## Density, formation energy and mean nearest-neighbour distance of crystals that contain tin

Here we have 15 crystals that contain tin, and the table gives their density, formation energy and mean nearest-neighbour distance as we calculate them with PBE in CP2K 2026.2. One column is not a calculated result: the mean atomic mass, which we read off the formula.

\begin{tabular}{lrrrr}
\hline
crystal & density (g/cm³) & formation energy (eV/atom) & mean atomic mass (u) & mean nearest-neighbour distance (Å) \\
\hline
CuAg2Sn (P2\_1/m) & 9.031 & 0.048 & 99.50 & 2.812 \\
RuSnPb2O6 (I4/m) & 8.826 & -1.056 & 73.02 & 2.154 \\
AuSn2Sb2 (Pban) & 8.250 & 0.062 & 135.58 & 2.925 \\
Ti2SnPbO6 (P4/mmm) & 6.918 & -2.199 & 51.76 & 2.142 \\
CaSn2PbO6 (P4/mmm) & 6.875 & -1.563 & 58.07 & 2.223 \\
GeSnTe2 (C2/m) & 6.048 & -0.173 & 111.63 & 3.068 \\
NbGeSnC (Pmm2) & 6.016 & 0.560 & 74.06 & 2.268 \\
Ge4Sn3Se7 (C2/m) & 5.654 & -0.315 & 85.67 & 2.858 \\
Na2SnPbO4 (P-6m2) & 5.359 & -1.214 & 54.49 & 2.203 \\
Ti3Sn3S2O2 (C2) & 5.300 & -1.012 & 59.58 & 2.273 \\
SiSn (rock salt) & 5.299 & 0.398 & 73.40 & 2.844 \\
Ge5Sn (C2/m) & 5.131 & 0.035 & 80.31 & 2.525 \\
ZrSi4SnC4 (Imm2) & 4.614 & 0.108 & 37.03 & 2.055 \\
Cu2ZnSnS4 (I-4) & 4.412 & -0.487 & 54.93 & 2.352 \\
Ca3SnO (Pm-3m) & 3.684 & -1.612 & 50.99 & 2.632 \\
\hline
\end{tabular}

GeSnTe2 has the largest mean nearest-neighbour distance in the table, 3.068 Å, and ZrSi4SnC4 has the smallest, 2.055 Å. If we compare any two crystals, the one with the larger mean nearest-neighbour distance most often has the higher mean atomic mass as well. Not every pair follows it. Ca3SnO has a mean nearest-neighbour distance of 2.632 Å and RuSnPb2O6 one of 2.154 Å, but the mean atomic mass of Ca3SnO is 50.99 u, which is lower than the 73.02 u of RuSnPb2O6.